Crystals that contain titanium: Young's modulus, elastic constant C33 and elastic constant C12

Calculated with PET-OMAD-S in UPET, the Young's modulus, elastic constant C33 and elastic constant C12 of 10 crystals that contain titanium are collected in the table below. Mean atomic masses in the table follow directly from the formulas and are not results of the calculations.

| crystal | structure | Young's modulus (GPa) | C33 (GPa) | C12 (GPa) | mean atomic mass (u) |
|---|---|---|---|---|---|
| ZrTiMoN3 | I4mm | 243 | 483.51 | 272 | 46.2 |
| Hf3TiN4 | P4/mmm | 387 | 542.61 | 211 | 79.9 |
| Zr2TiN3 | I4/mmm | 347 | 474.82 | 205 | 45.4 |
| HfTi2N3 | I4/mmm | 383 | 520.41 | 205 | 52.7 |
| HfTiNbC3 | I4mm | 412 | 561.71 | 190 | 59.2 |
| TiNbCN | P3m1 | 345 | 539.77 | 173 | 41.7 |
| Ti2Nb3Si3 | P6_3/mcm | 153 | 280.79 | 156 | 57.3 |
| Ti2ZnN2 | P4mm | 83 | 121.49 | 155 | 37.8 |
| Ti3Nb3Al2C4 | P3m1 | 286 | 298.81 | 87 | 43.7 |
| TiCdBi2 | R3m | 20 | 50.32 | 52 | 144.6 |

In general, a higher elastic constant C33 goes with a higher elastic constant C12 in this table. Compare HfTiNbC3 and ZrTiMoN3. Although the elastic constant C33 of HfTiNbC3 is higher (561.71 GPa against 483.51 GPa), its elastic constant C12 (190 GPa) is lower than the 272 GPa of ZrTiMoN3.

Likewise, TiNbCN has a higher elastic constant C33 than Zr2TiN3 (539.77 GPa and 474.82 GPa, respectively), but the elastic constant C12 of TiNbCN is lower, at 173 GPa against 205 GPa. The 6 crystals that contain nitrogen have a mean elastic constant C12 of 204 GPa, the others one of 121 GPa.